## Crystals of four elements and their Poisson's ratio, elastic constant C12 and minimum optical phonon frequency

The table lists the Poisson's ratio, elastic constant C12 and minimum optical phonon frequency of 9 crystals of four elements, calculated with PBEsol in VASP 6.6.1.

| crystal | Poisson's ratio | C12 (GPa) | min. optical phonon at Γ (cm⁻¹) |
|---|---|---|---|
| ZrTi2CN2 (I4/mmm) | 0.21 | 164.4 | 216 |
| AlGa2BN4 (P-42m) | 0.24 | 160.6 | 200 |
| TiMoCN (P4/mmm) | 0.29 | 348.8 | 189 |
| NbCuPtRu (P4mm) | 0.34 | 244.8 | 130 |
| Al2GaInO6 (P-3m1) | 0.30 | 175.6 | 98 |
| NaPTeSe (R3m) | 0.26 | 24.9 | 93 |
| B4Sb2AsP (P3m1) | 0.17 | 54.7 | 79 |
| Li2Ag2TeSe (P4mm) | 0.33 | 15.6 | 59 |
| Be3HgSeS3 (P3m1) | 0.27 | 47.4 | 39 |

The elastic constant C12 ranges from 15.6 GPa for Li2Ag2TeSe to 348.8 GPa for TiMoCN. A higher minimum optical phonon frequency is, for most entries, accompanied by a higher elastic constant C12. ZrTi2CN2 and TiMoCN run counter to this tendency. With 216 cm⁻¹, ZrTi2CN2 has a higher minimum optical phonon frequency than TiMoCN with 189 cm⁻¹, but a lower elastic constant C12: 164.4 GPa compared with 348.8 GPa. The mean elastic constant C12 is 29.3 GPa for the 3 crystals that contain selenium and 191.5 GPa for all other crystals in the table.